# Crystals that contain zinc: effective electron mass and band gap

Using FLEUR with PBEsol, we calculated the effective electron mass and band gap for 12 crystals that contain zinc. The table shows what came out. The calculations start from structures that had already been relaxed with r2SCAN. We list the mean atomic mass for reference. It is worked out from the formula, not from the calculations.

| crystal | structure | electron mass (mₑ) | band gap (eV) | mean atomic mass (u) |
|---|---|---|---|---|
| HfZnF6 | R-3 | 0.57 | 6.104 | 44.7 |
| LiZnF3 | Pnma | 0.54 | 4.059 | 25.9 |
| ZnTlF3 | cubic perovskite | 0.52 | 3.826 | 65.4 |
| Ca2ZnO3 | P-3m1 | 0.37 | 3.050 | 32.3 |
| Mg5Zn2O7 | C2/m | 0.31 | 2.952 | 26.0 |
| Ta2ZnO6 | P4_2/mnm | 0.90 | 2.838 | 58.1 |
| Zn2BeSe2S | P3m1 | 0.15 | 1.829 | 55.0 |
| ZnBeTe2 | P3m1 | 0.35 | 1.689 | 82.4 |
| Zn3SeS2 | I-4m2 | 0.14 | 1.640 | 56.5 |
| Zn2AlInO5 | P6_3/mmc | 0.25 | 1.600 | 39.2 |
| MgZnIn4O8 | F-43m | 0.21 | 1.581 | 48.4 |
| ZnO | P4_2/mnm | 0.15 | 0.717 | 40.7 |

The largest effective electron mass belongs to Ta2ZnO6 (0.90 mₑ). The smallest effective electron mass belongs to Zn3SeS2 (0.14 mₑ). The band gap and the effective electron mass mostly rise together here. The tendency does not hold everywhere. Compare ZnTlF3 and Ta2ZnO6: the band gap is 3.826 eV for ZnTlF3 and 2.838 eV for Ta2ZnO6, while the effective electron mass is 0.52 mₑ for ZnTlF3 and 0.90 mₑ for Ta2ZnO6, so the effective electron mass of ZnTlF3 is smaller. Among the crystals that contain fluorine, 3 in all, the mean effective electron mass is 0.54 mₑ, while the remaining crystals average 0.31 mₑ.